Here you find 12 films with (010) faces with their band gap and ionisation energy, all calculated with r2SCAN using VASP. I took crystal structures that had already been relaxed with PBE.

\begin{tabular}{lrrrr}
\hline
crystal & crystal structure & film & band gap (eV) & ionisation energy (eV) \\
\hline
Li2CuO2(010) & Immm & 5.6 Å & 0.8 & 3.910 \\
Pb3TeSe2(010) & C2/m & 20.2 Å & 0.6 & 4.824 \\
Ge2SnTe3(010) & Cm & 6.5 Å & 0.6 & 4.915 \\
Al5GaSb6(010) & Cm & 13.2 Å & 0.9 & 5.001 \\
SnS(010) & Pnma & 8.1 Å & 1.3 & 5.293 \\
B2AsN(010) & C2/m & 5.3 Å & 0.4 & 5.458 \\
Al2Ga2InAs5(010) & Cm & 4.1 Å & 2.1 & 5.621 \\
GaAlN2(010) & Pmc2\_1 & 5.5 Å & 2.5 & 5.946 \\
MgBe3O4(010) & Cm & 7.1 Å & 4.6 & 6.100 \\
SrCO3(010) & Pnma & 10.3 Å & 4.5 & 6.316 \\
LaBO3(010) & P2\_1/m & 7.7 Å & 4.2 & 6.504 \\
BaI2(010) & Pnma & 10.9 Å & 4.6 & 6.990 \\
\hline
\end{tabular}

I see a tendency for band gap and ionisation energy to go up together, with some exceptions. Compare Li2CuO2(010) with B2AsN(010): with band gap values of 0.8 eV and 0.4 eV, the band gap of Li2CuO2(010) is larger. Its ionisation energy, however, is lower, at 3.910 eV against 5.458 eV. No crystal in the table has an ionisation energy above that of BaI2(010) (6.990 eV) or below that of Li2CuO2(010) (3.910 eV).